We calculated the maximum atomic spin moment, band gap on the k-point mesh and formation energy of 12 crystals that contain nickel with PBE+U, running the calculations in VASP 6.6.1. The table gathers the results. Gaps under 0.1 eV are given as zero. Note the difference in origin: the mean atomic mass follows from the formula, not from the calculations.

| crystal | mean atomic mass (u) | max. spin moment of an atom (μB) | gap on the k-point mesh (eV) | formation energy (eV/atom) |
|---|---|---|---|---|
| Cs4Mn3NiF12 (R-3m) | 49.16 | 4.7 | 4.35 | -2.923 |
| RbGaNiF6 (Imma) | 36.43 | 1.8 | 4.52 | -2.824 |
| Na2Ni2TeO6 (C2/m) | 35.18 | 1.8 | 2.45 | -1.670 |
| Rb2LiNiF6 (Fm-3m) | 35.06 | 2.3 | 2.33 | -2.670 |
| VZnNi4O8 (F-43m) | 34.22 | 1.7 | 0.00 | -1.534 |
| CsNa7Ni2O6 (C2/m) | 31.70 | 1.6 | 1.79 | -1.372 |
| LiFe2Ni3O8 (R3m) | 30.19 | 4.2 | 0.00 | -1.379 |
| LiAlNi3O5 (C2/m) | 29.00 | 1.8 | 3.41 | -1.957 |
| Ca2NiF6 (Cmce) | 28.09 | 1.8 | 4.41 | -3.565 |
| KNa3NiO3 (Cc) | 26.84 | 1.6 | 1.69 | -1.351 |
| Ti2NiP2O10 (P2_1/c) | 25.09 | 1.8 | 3.07 | -2.895 |
| LiNiSiO4 (Imma) | 22.53 | 1.2 | 0.27 | -2.253 |

The highest formation energy belongs to KNa3NiO3 (-1.351 eV/atom), the lowest to Ca2NiF6 (-3.565 eV/atom). In this table, formation energy and band gap on the k-point mesh tend to pull against each other, with a higher formation energy in most cases pairing with a smaller band gap on the k-point mesh. KNa3NiO3 and VZnNi4O8 run against this tendency. KNa3NiO3 has the higher formation energy of the two (-1.351 eV/atom and -1.534 eV/atom), while its band gap on the k-point mesh is larger (1.69 eV and 0.00 eV). Splitting the table helps here. Crystals that contain fluorine, 4 in all, average -2.995 eV/atom in formation energy, and the rest average -1.801 eV/atom.